Using the unnamed code with PBEsol, we calculated the Debye temperature, bulk modulus and elastic constant C44 of 6 crystals of space group P2_13. The table summarises these values.

| crystal | elastic Debye temperature (K) | bulk modulus (GPa) | C44 (GPa) |
|---|---|---|---|
| RuSi | 517 | 230 | 144.08 |
| CoSi | 653 | 241 | 130.96 |
| RhSi | 478 | 247 | 102.46 |
| PtSbAs | 322 | 136 | 60.91 |
| OsPb | 160 | 157 | 23.76 |
| AuSnSb | 179 | 83 | 15.98 |

The Debye temperature ranges from 160 K for OsPb up to 653 K for CoSi. Crystals with a higher elastic constant C44 mostly have a higher Debye temperature as well, although this is a tendency rather than a strict rule. An exception appears with RuSi and CoSi. The Debye temperature of RuSi is lower (517 K, against 653 K for CoSi), even though RuSi has the higher elastic constant C44 (144.08 GPa, against 130.96 GPa). The mean Debye temperature is 549 K among the 3 crystals that contain silicon and 220 K among the rest.